## A comparison of formation energies among crystals that contain zinc

The table below lists the formation energies of 9 crystals that contain zinc, calculated with r2SCAN in GPAW. The mean atomic mass depends only on the formula, so it is not a result of the calculations.

```
crystal             mean atomic mass (u)  formation energy (eV/atom)
ZnCd2Hg3Te6 (P3m1)                 138.1                       -0.38
ZnSn2Te3 (P-3m1)                   114.3                       -0.23
ZnBePb2As4 (Ama2)                   98.6                       -0.11
Zn3Te2Se (Imm2)                     88.4                       -0.65
MgZnCd2Se4 (Imm2)                   78.8                       -0.94
CdZnS2 (Cm)                         60.5                       -0.91
Mg2Zn2SeS3 (P1)                     44.3                       -1.27
MgZn4CdO6 (P2/m)                    41.2                       -1.67
MgZn2O3 (P3m1)                      33.8                       -2.04
```

Sorting the table by mean atomic mass shows the formation energy mostly increasing along with it. The trend has exceptions. ZnCd2Hg3Te6 has a higher mean atomic mass than ZnBePb2As4 (138.1 u against 98.6 u), yet its formation energy, -0.38 eV/atom, is lower than that of ZnBePb2As4, -0.11 eV/atom.